Maximum instantaneous d-shell moment and Sommerfeld coefficient for crystals that contain titanium

Calculated values of maximum instantaneous d-shell moment and Sommerfeld coefficient follow for 10 crystals that contain titanium. Method: PBEsol+DMFT. Program: w2dynamics. The structures had been relaxed beforehand with r2SCAN. The calculations assume a paramagnet at 600 K.

| crystal | structure | max. instantaneous moment of a d shell (μB) | Sommerfeld coefficient γ (mJ/(K²·mol of atoms)) |
|---|---|---|---|
| Mg2Ti3GaO8 | R-3m | 1.35 | 3.27 |
| TiN | rock salt | 1.43 | 1.17 |
| Zr2Ti2CN3 | R3m | 1.44 | 0.91 |
| ZrHf2TiO2 | C2/m | 1.53 | 0.69 |
| Ti4AlSiN2 | P-6m2 | 1.56 | 1.29 |
| TiWSi4 | F222 | 1.64 | 0.76 |
| TiTaSi4 | Amm2 | 1.64 | 1.13 |
| TiTaNb2C2 | P3m1 | 1.68 | 1.83 |
| TiAl10W | P312 | 1.69 | 1.34 |
| Ti2NbSi4Ge2 | C222 | 1.72 | 0.82 |

- The Sommerfeld coefficient and the maximum instantaneous d-shell moment show no obvious connection here.
- At the top of the range in maximum instantaneous d-shell moment stands Ti2NbSi4Ge2, with 1.72 μB. At the bottom stands Mg2Ti3GaO8, with 1.35 μB.
- Mean maximum instantaneous d-shell moment: 1.48 μB for the 3 crystals that contain nitrogen, 1.61 μB for the rest.